For 14 fluorine vacancies, we calculated the maximum shift of a host atom and outward shift of the neighbours with PBE in VASP, and the results are gathered in the table below.

```
crystal  crystal structure                                                                                      defect  max. shift of a host atom (Å)  mean outward shift of neighbours (Å)
LuF3                 P-3c1                                          F vacancy (next to 6 F and 3 Lu), cell of 23 atoms                           0.52                                 -0.37
Ca3PbF8              Pm-3m                                                                 F vacancy, cell of 23 atoms                           0.32                                 -0.04
K2NiF4              I4/mmm                                                   F vacancy (2-fold site), cell of 27 atoms                           0.31                                 -0.09
Cu2NF                P-4m2                                                                 F vacancy, cell of 31 atoms                           0.21                                 -0.04
BaZnPF              P4/nmm                                                                 F vacancy, cell of 31 atoms                           0.20                                 -0.01
PbClF               P4/nmm                                                                 F vacancy, cell of 23 atoms                           0.17                                 -0.02
MgMnF4                Cmmm                                         F vacancy (next to 1 Mg and 2 Mn), cell of 23 atoms                           0.17                                 -0.09
MgZnF4                Cmmm  F vacancy (next to 1 Mg and 2 Zn), −2% biaxial strain in the (001) plane, cell of 23 atoms                           0.15                                 -0.08
NiF2              P4_2/mnm                                                                 F vacancy, cell of 23 atoms                           0.10                                  0.01
RbMgF3    cubic perovskite                                                                 F vacancy, cell of 34 atoms                           0.07                                  0.07
Na5LiF6              P-3m1                                                   F vacancy (site 2 of 3), cell of 35 atoms                           0.07                                  0.06
Ag2F             CdI2 type                                                                 F vacancy, cell of 26 atoms                           0.06                                 -0.03
H4NF                P6_3mc                                                                 F vacancy, cell of 35 atoms                           0.04                                  0.03
MgF2              P4_2/mnm                        F vacancy, +1.5% biaxial strain in the (001) plane, cell of 23 atoms                           0.04                                  0.02
```

Crystals with a larger maximum shift of a host atom mostly have a smaller outward shift of the neighbours, although this is a tendency rather than a strict rule. An exception appears with the F vacancy in Ca3PbF8 and the F vacancy in MgMnF4. The outward shift of the neighbours of the F vacancy in Ca3PbF8 is larger (-0.04 Å, against -0.09 Å for the F vacancy in MgMnF4), even though the F vacancy in Ca3PbF8 has the larger maximum shift of a host atom (0.32 Å, against 0.17 Å). We see the same kind of departure when comparing the F vacancy in BaZnPF with the F vacancy in MgZnF4. Here the F vacancy in BaZnPF has the larger maximum shift of a host atom, 0.20 Å as opposed to 0.15 Å, and yet its outward shift of the neighbours (-0.01 Å) is larger than that of the F vacancy in MgZnF4 (-0.08 Å).